Using r2SCAN in GPAW 26.7.0, we calculated the band gaps of 9 crystals with the rock-salt structure, and the results are collected in the table below. The crystal structures had already been relaxed with PBEsol before these calculations were made. Unlike the other columns, the mean atomic mass was not calculated but simply read off the chemical formula.

| crystal | mean atomic mass (u) | band gap (eV) |
|---|---|---|
| NaCl | 29 | 5.99 |
| KCl | 37 | 5.95 |
| RbCl | 60 | 5.66 |
| LiH | 4 | 3.61 |
| MgSe | 52 | 2.52 |
| PbS | 120 | 0.51 |
| LaP | 85 | 0.00 |
| SnTe | 123 | 0.00 |
| GeTe | 100 | 0.00 |

Where only one element changes, going down a group of the periodic table, the band gap drops each time (NaCl 5.99 eV, KCl 5.95 eV, RbCl 5.66 eV). On the whole, crystals with a larger band gap have a lower mean atomic mass, though the rule is not strict. The comparison of KCl with LiH goes against the trend. With 5.95 eV to 3.61 eV, KCl has the larger band gap, but with 37 u to 4 u, its mean atomic mass is the higher of the two. Another pair that goes against the trend is PbS and LaP. Although PbS has a larger band gap (0.51 eV, against 0.00 eV for LaP), its mean atomic mass is higher: 120 u as opposed to 85 u.